Calculated maximum zone-centre phonon frequency without LO shift, minimum optical phonon frequency, mean nearest-neighbour distance and band gap of crystals of three elements

Calculations with PBEsol in ABINIT 10.8.3 provide the maximum zone-centre phonon frequency without LO shift, minimum optical phonon frequency, mean nearest-neighbour distance and band gap of the 8 crystals of three elements shown in the table below.

| crystal | structure | max. phonon at Γ, no LO shift (cm⁻¹) | min. optical phonon at Γ (cm⁻¹) | mean nearest-neighbour distance (Å) | band gap (eV) |
|---|---|---|---|---|---|
| BaIBr | half-Heusler | 95.04 | 79 | 3.430 | 4.00 |
| HfSnO4 | Cmmm | 758.39 | 117 | 2.071 | 2.32 |
| YScN2 | P3m1 | 548.21 | 225 | 2.174 | 1.25 |
| CdPbSe2 | R-3m | 152.46 | 63 | 2.886 | 0.28 |
| MgZnSe2 | R-3m | 267.01 | 53 | 2.664 | 0.27 |
| MgCuSb | half-Heusler | 219.65 | 166 | 2.669 | 0.00 |
| LiAgSe | half-Heusler | 236.72 | 125 | 2.649 | 0.00 |
| AlRu2Mo | Heusler | 319.58 | 150 | 2.623 | 0.00 |

In general, the maximum zone-centre phonon frequency without LO shift decreases as the mean nearest-neighbour distance increases, although the correspondence is not strict. MgZnSe2 departs from this trend. Its mean nearest-neighbour distance is larger than that of LiAgSe (2.664 Å against 2.649 Å), yet its maximum zone-centre phonon frequency without LO shift is higher (267.01 cm⁻¹ against 236.72 cm⁻¹). The mean nearest-neighbour distance is largest for BaIBr, at 3.430 Å, and smallest for HfSnO4, at 2.071 Å.